### Computed maximum shift of a host atom, defect formation energy and density of states near the Fermi level for copper vacancies

In this section I turn to 8 copper vacancies. Their maximum shift of a host atom, defect formation energy and density of states near the Fermi level, as listed below, come from calculations with PBEsol that I carried out in VASP 6.6.1.

| crystal | crystal structure | defect | max. shift of a host atom (Å) | defect formation energy (eV) | DOS within 0.4 eV of the Fermi level (states/eV per atom) |
|---|---|---|---|---|---|
| KCu4Se3 | P4/mmm | Cu vacancy, cell of 31 atoms | 0.21 | 0.25 | 0.5 |
| ZrCuSi2 | P4/nmm | Cu vacancy, cell of 31 atoms | 0.18 | 1.55 | 0.4 |
| Na2TiCuS4 | P-6m2 | Cu vacancy, cell of 31 atoms | 0.18 | 0.70 | 0.6 |
| AlCu | C2/m | Cu vacancy (site 1 of 3), cell of 29 atoms | 0.17 | 0.61 | 0.2 |
| Ti2AlCu | Cmmm | Cu vacancy, cell of 31 atoms | 0.15 | 2.11 | 1.0 |
| TiAl8Cu2Rh | P422 | Cu vacancy (site 1 of 2), cell of 23 atoms | 0.07 | 1.57 | 0.5 |
| Al4Cu | Immm | Cu vacancy, cell of 34 atoms | 0.07 | 0.78 | 0.4 |
| Al4NiCuW2 | P4/mmm | Cu vacancy, cell of 31 atoms | 0.02 | 1.57 | 0.8 |

By and large, defect formation energy and maximum shift of a host atom run against each other in this table. Consider the Cu vacancy in ZrCuSi2 and the Cu vacancy in AlCu. The defect formation energy is 1.55 eV for the Cu vacancy in ZrCuSi2 and 0.61 eV for the Cu vacancy in AlCu, so the Cu vacancy in ZrCuSi2 has the higher defect formation energy. Its maximum shift of a host atom, however, is larger: 0.18 Å, as against 0.17 Å. I treat all defects as neutral, and I give their energies for atoms exchanged with the pure elements.